## Crystals of two elements: calculated Fermi velocity and density of states near the Fermi level

For 7 crystals of two elements, the Fermi velocity and density of states near the Fermi level were calculated with PBE+D3 in GPAW 26.7.0. The values are collected in the following table. Structural relaxation preceded these calculations and was performed with PBEsol. The column with the mean atomic mass is derived from the formula and not from any calculation.

```
crystal	mean atomic mass (u)	mean Fermi velocity (×10⁵ m/s)	DOS within 0.2 eV of the Fermi level (states/eV per atom)
Be2B (antifluorite)	9.6	10.0	0.239
InPb (C2/m)	161.0	10.7	0.459
SiC (WC type)	20.0	10.8	0.284
AlPb (C2/m)	117.1	11.2	0.439
GaPb (C2/m)	138.5	11.3	0.413
Al2Cu (antifluorite)	39.2	11.8	0.273
MgAu (CsCl type)	110.6	14.1	0.254
```

No clear trend connects the Fermi velocity with the mean atomic mass among these crystals. The highest Fermi velocity in the table belongs to MgAu (14.1 ×10⁵ m/s), the lowest to Be2B (10.0 ×10⁵ m/s).